**Computed density of states near the Fermi level and maximum atomic spin moment of crystals of four elements**

The table lists density of states near the Fermi level and maximum atomic spin moment for 20 crystals of four elements, calculated at the RPBE level with GPAW 26.7.0. The geometries were relaxed with PBEsol prior to these calculations.

```
crystal,DOS within 0.2 eV of the Fermi level (states/eV per atom),max. spin moment of an atom (μB)
Ti3Ta2Co4Cu (P4mm),0.961,1.133
Al5Ni2IrRu (Pmm2),0.702,0.882
ZrRuPb2O6 (I4/m),0.283,1.331
Mn3In2Ru3C2 (P4mm),0.591,2.639
ScTiSb2O6 (Pmm2),0.248,0.366
Sr2RuSnO6 (I4/m),0.500,1.402
Hf2TiVN4 (Cmmm),0.397,1.383
Mn3In2Ru3C2 (P-4m2),0.654,2.213
Sr2TiVTe6 (P-3m1),0.805,1.273
La2AlRuO6 (Fm-3m),0.409,0.446
Sr2TiCrTe6 (P-3m1),0.567,2.548
NbRuPb2O6 (I4/m),0.327,0.748
HfRuPb2O6 (I4/m),0.292,1.327
ScInCo6N2 (P4/mmm),0.569,0.969
Sr2HfRuO6 (C2/m),0.268,1.404
InCo6BiN2 (P4/mmm),0.718,1.035
TiRuPb2O6 (I4/m),0.290,1.298
RuGePb2O6 (I4/m),0.444,1.224
BaYMn2O5 (P4/mmm),0.264,3.527
Co3Pd3Si2Ge (P-6),0.879,0.671
```

The density of states near the Fermi level of Ti3Ta2Co4Cu, 0.961 states/eV per atom, is the highest density of states near the Fermi level listed, while that of ScTiSb2O6, 0.248 states/eV per atom, is the lowest density of states near the Fermi level. Sorting by density of states near the Fermi level does not bring the maximum atomic spin moments into any clear order. Averaged over the 10 crystals that contain oxygen, the density of states near the Fermi level is 0.333 states/eV per atom, compared with 0.684 states/eV per atom for the rest.